## Calculated density and lattice parameter a for crystals with the rutile structure

For 8 crystals with the rutile structure, the table reports the density and lattice parameter a, computed at the LAK level in VASP.

```
crystal  density (g/cm³)  a (Å)
SiO2                 4.2   4.20
MoO2                 6.0   4.68
GeO2                 6.0   4.45
SnO2                 6.8   4.79
IrSe2                9.0   5.73
PbO2                 9.1   5.03
HfO2                 9.2   4.84
TaO2                 9.8   5.00
```

- IrSe2 shows the largest lattice parameter a in the set, 5.73 Å, while SiO2 shows the smallest, 4.20 Å.
- Across the table, the lattice parameter a mostly rises with the density, though not in every case.
- The tendency does not hold for HfO2 and IrSe2. Although the density of HfO2 is higher (9.2 g/cm³ compared with 9.0 g/cm³), its lattice parameter a, 4.84 Å, is smaller than that of IrSe2, 5.73 Å.
- For SiO2 4.20 Å, GeO2 4.45 Å, SnO2 4.79 Å, PbO2 5.03 Å, where one element descends its group, every step brings an increase in the lattice parameter a.